Surface energy, minimum direct gap and electron affinity for films with (11-20) faces that contain selenium

The table lists the surface energy, minimum direct gap and electron affinity of 17 films with (11-20) faces that contain selenium, calculated with r2SCAN in the unnamed code.

\begin{tabular}{lrrrrr}
\hline
crystal & crystal structure & film & surface energy (J/m²) & minimum direct gap (eV) & electron affinity (eV) \\
\hline
Cd3SeS2(11-20) & P-3m1 & 7.7 Å & 0.63 & 0.612 & 4.7 \\
CuGeAsSe(11-20) & R3m & 7.9 Å & 0.55 & 0.628 & 4.8 \\
MgCdSeS(11-20) & P3m1 & 16.7 Å & 0.46 & 2.530 & 3.9 \\
MgZnSeS(11-20) & P3m1 & 6.0 Å & 0.46 & 3.266 & 3.1 \\
MgSe(11-20) & wurtzite & 4.2 Å & 0.45 & 3.865 & 2.9 \\
Zn2BeTeSe2(11-20) & P3m1 & 6.0 Å & 0.44 & 2.470 & 3.7 \\
GaCdSbSe(11-20) & R3m & 15.1 Å & 0.43 & 1.195 & 4.0 \\
Zn2SeS(11-20) & P3m1 & 9.9 Å & 0.43 & 2.710 & 3.4 \\
InHgPSe(11-20) & R3m & 12.6 Å & 0.42 & 1.008 & 4.6 \\
Cd5SeS4(11-20) & R3m & 4.2 Å & 0.37 & 2.441 & 3.7 \\
ZnCdSe2(11-20) & R3m & 8.3 Å & 0.34 & 2.038 & 4.0 \\
Pb5Te2Se2S(11-20) & R3m & 8.8 Å & 0.28 & 1.445 & 3.5 \\
Cd3Hg2Se2S3(11-20) & R3m & 4.3 Å & 0.27 & 1.913 & 4.0 \\
Zn4HgTe2Se3(11-20) & R3m & 6.2 Å & 0.27 & 1.872 & 3.7 \\
Zn3Hg2SeS4(11-20) & R3m & 4.0 Å & 0.26 & 2.242 & 3.8 \\
Pb5Te3Se2(11-20) & R-3m & 4.5 Å & 0.22 & 1.578 & 3.3 \\
CdHgTeSe(11-20) & P3m1 & 9.1 Å & 0.16 & 1.307 & 4.4 \\
\hline
\end{tabular}

- MgSe(11-20) has the largest minimum direct gap in the table (3.865 eV), Cd3SeS2(11-20) the smallest minimum direct gap (0.612 eV).
- Crystals with a larger minimum direct gap mostly have a smaller electron affinity.
- MgCdSeS(11-20) is an exception: its minimum direct gap is larger than that of Pb5Te3Se2(11-20) (2.530 eV against 1.578 eV), yet its electron affinity is larger (3.9 eV against 3.3 eV).
- The same reversal holds for ZnCdSe2(11-20) relative to Pb5Te2Se2S(11-20): a larger minimum direct gap (2.038 eV against 1.445 eV) together with a larger electron affinity (4.0 eV against 3.5 eV).
- The minimum direct gap averages 3.220 eV among the 3 crystals that contain magnesium and 1.676 eV among the others.